# Crystals with the hcp structure: minimum optical phonon frequency, lattice parameter c and density

This table covers minimum optical phonon frequency, lattice parameter c and density for 8 crystals with the hcp structure. The numbers come from calculations. They were run in SIESTA with WC.

```
crystal	min. optical phonon at Γ (cm⁻¹)	c (Å)	density (g/cm³)
Lu	74.8	5.33	10.645
Zr	65.1	5.13	6.715
Sc	133.6	5.09	3.161
Li	137.8	5.01	0.568
Ti	119.5	4.59	4.731
Rh	145.0	4.35	12.459
Ni	165.4	4.03	9.303
Co	163.4	3.98	9.374
```

Sort the crystals by density. The lattice parameter c then shows no clear order. Among these crystals, Rh has the highest density. Li has the lowest one.